**Computed minimum direct gaps for crystals of three elements**

The following table contains calculated values of the minimum direct gaps for 13 crystals of three elements. The calculations were performed in VASP with G0W0@r2SCAN. The crystal structures used here had previously been relaxed with r2SCAN. The mean atomic mass is not a calculated result. It follows directly from the chemical formula.

```
crystal         structure  minimum direct gap (eV)  mean atomic mass (u)
NbInPt       half-Heusler                      1.0                 134.3
InAgS2              I-42d                      1.4                  71.7
BaPtS3           P6_3/mmc                      2.0                  85.7
TiSi2C3              P3m1                      2.1                  23.3
Ga2AsP                 Cm                      2.2                  61.3
PbZrO3   cubic perovskite                      3.1                  69.3
PbTiO3   cubic perovskite                      3.2                  60.6
Zr2CN4              P-3m1                      3.3                  35.8
TlPbI3               Pnma                      3.4                 158.5
TiSi3O8              Cmmm                      4.2                  21.7
LiScO2           I4_1/amd                      6.4                  21.0
MgCN2                R-3m                      6.9                  16.1
Li2HfF6             P-31m                     12.3                  34.0
```

The largest minimum direct gap in the table belongs to Li2HfF6 (12.3 eV). The smallest belongs to NbInPt (1.0 eV). The mean atomic mass tends to decrease as the minimum direct gap increases. Crystals whose minimum direct gap is larger mostly show a lower mean atomic mass. One exception is TlPbI3, compared with TiSi2C3. Although the minimum direct gap of TlPbI3 is larger (3.4 eV against 2.1 eV), its mean atomic mass (158.5 u) is higher than that of TiSi2C3 (23.3 u).